## Maximum shift of a host atom, defect formation energy and outward shift of the neighbours of point defects in crystals that contain osmium

Calculated values of the maximum shift of a host atom, defect formation energy and outward shift of the neighbours are reported for 11 point defects in crystals that contain osmium. All calculations were performed with MACE at the MACE-MPA-0 level.

\begin{tabular}{lrrrrr}
\hline
crystal & crystal structure & defect & max. shift of a host atom (Å) & defect formation energy (eV) & mean outward shift of neighbours (Å) \\
\hline
CsRbOs4O12 & F-43m & Os vacancy, cell of 35 atoms & 0.43 & 2.95 & 0.167 \\
Ba2NaOsO6 & Fm-3m & Ba vacancy, cell of 29 atoms & 0.15 & 6.03 & 0.068 \\
Ba2LiOsO6 & Fm-3m & Li vacancy, cell of 39 atoms & 0.06 & 3.42 & 0.059 \\
OsS2 & Pa-3 & Os-on-S antisite, cell of 24 atoms & 0.07 & 4.84 & 0.045 \\
CsOs2O6 & Fd-3m & Cs vacancy, cell of 35 atoms & 0.11 & 3.14 & 0.033 \\
EuOs4Sb12 & Im-3 & Os vacancy, cell of 33 atoms & 0.41 & 1.15 & 0.019 \\
Os & hcp & Os vacancy, cell of 35 atoms & 0.02 & 3.06 & 0.001 \\
TiOsP & P-62m & Ti vacancy, cell of 26 atoms & 0.33 & 2.81 & -0.007 \\
OsSi & R3 & Si-on-Os antisite (13-fold site), +1\% biaxial strain in the (111) plane, cell of 32 atoms & 0.20 & 0.71 & -0.014 \\
Pt4Os & R-3m & Pt vacancy (next to 12 Pt), cell of 34 atoms & 0.06 & 1.02 & -0.046 \\
LaOs4As12 & Im-3 & Os-on-As antisite, cell of 34 atoms & 0.09 & 2.85 & -0.053 \\
\hline
\end{tabular}

The largest outward shift of the neighbours is found for the Os vacancy in CsRbOs4O12 (0.167 Å), the smallest for the Os-on-As antisite in LaOs4As12 (−0.053 Å). A broad positive correlation between outward shift of the neighbours and defect formation energy is observed, with a larger outward shift of the neighbours mostly going together with a higher defect formation energy.

This tendency is not followed by the Os vacancy in CsRbOs4O12 and the Os-on-S antisite in OsS2. Although the outward shift of the neighbours of the Os vacancy in CsRbOs4O12 is larger (0.167 Å against 0.045 Å), its defect formation energy of 2.95 eV is lower than the 4.84 eV of the Os-on-S antisite in OsS2. Averaged over the 4 crystals that contain oxygen, the outward shift of the neighbours amounts to 0.082 Å. The average over the rest of the table is −0.008 Å. The defects are treated as neutral, and their energies refer to atoms exchanged with the pure elements.